Calculations with r2SCAN in the unnamed code provide the formation energy, density and minimum direct gap of the 12 crystals that contain strontium compiled below.

\begin{tabular}{lrrr}
\hline
crystal & formation energy (eV/atom) & density (g/cm³) & minimum direct gap (eV) \\
\hline
SrCa2F6 (P-3m1) & -4.231 & 3.6 & 7.95 \\
BaSrZr2O6 (Amm2) & -3.573 & 5.7 & 4.10 \\
Sr3MgNb2O9 (P-3m1) & -3.209 & 5.3 & 3.51 \\
SrSn2PbO6 (Pmm2) & -2.007 & 7.7 & 2.95 \\
SrSc2TiO6 (R32) & -3.362 & 4.2 & 2.71 \\
Sr2CdSe2F2 (P-4m2) & -2.706 & 5.1 & 2.45 \\
SrW2O6 (C2/m) & -2.561 & 7.3 & 1.68 \\
Sr2In2O5 (Ima2) & -2.361 & 5.7 & 1.47 \\
SrCaZn4P4 (C2/m) & -0.835 & 4.3 & 1.34 \\
Sr3SnSe (P3m1) & -1.040 & 3.9 & 0.94 \\
Sr3SiSe (P3m1) & -0.926 & 3.5 & 0.88 \\
Sr2ZnBiP (P2\_1/m) & -0.996 & 5.1 & 0.68 \\
\hline
\end{tabular}

The data show a tendency for the minimum direct gap to be smaller in crystals whose formation energy is higher. SrSn2PbO6 and Sr2CdSe2F2 run counter to this trend. The formation energy is -2.007 eV/atom for SrSn2PbO6 and -2.706 eV/atom for Sr2CdSe2F2, whereas the minimum direct gap is 2.95 eV and 2.45 eV, so that the minimum direct gap of SrSn2PbO6 is larger despite its higher formation energy. A similar departure occurs for SrCaZn4P4 and Sr2ZnBiP. Although SrCaZn4P4 has the higher formation energy (-0.835 eV/atom, compared with -0.996 eV/atom for Sr2ZnBiP), the minimum direct gap of SrCaZn4P4 is larger, at 1.34 eV against 0.68 eV. With 7.95 eV, SrCa2F6 shows the largest minimum direct gap of the crystals listed, whereas Sr2ZnBiP shows the smallest minimum direct gap, 0.68 eV.